Given below are net spin moments per atom of 17 crystals that contain nickel, as calculated with LDA using FLEUR MaX-R8.1. A separate PBEsol relaxation preceded these calculations. No calculation was needed for the mean atomic mass, which follows directly from the formula.

| crystal | structure | mean atomic mass (u) | net moment per atom (μB) |
|---|---|---|---|
| FeNiPt2 | Cmmm | 126.17 | 0.000 |
| FeCo2Ni2W3 | Cmm2 | 105.33 | 0.216 |
| Ni3Ir | Pmm2 | 92.07 | 0.322 |
| NiPd | P-3m1 | 82.56 | 0.475 |
| NiPd | P6/mmm | 82.56 | 0.402 |
| Ni5Pd3 | P2/m | 76.59 | 0.541 |
| Fe2Ni9Pt | Cmmm | 69.58 | 0.928 |
| Co5NiRu2 | P4/mmm | 69.44 | 0.650 |
| FeCo2Ni | P4/mmm | 58.10 | 1.494 |
| MnFeNi6 | Cmmm | 57.87 | 1.149 |
| Fe3Ni2 | Immm | 56.98 | 1.603 |
| Fe3Ni | C2/m | 56.56 | 1.411 |
| ZrCoNiSi2 | I-4m2 | 53.00 | 0.000 |
| Al3CoNiRh | P4mm | 50.25 | 0.041 |
| MnNiSi | P6_3/mmc | 47.24 | 0.669 |
| NiPtF6 | R-3 | 45.97 | 0.250 |
| Al4CoNi3 | Im-3m | 42.87 | 0.000 |

No consistent trend links the net spin moment per atom to the mean atomic mass across these crystals. A mean net spin moment per atom of 0.972 μB is found for the 7 crystals that contain iron, against 0.335 μB for the rest.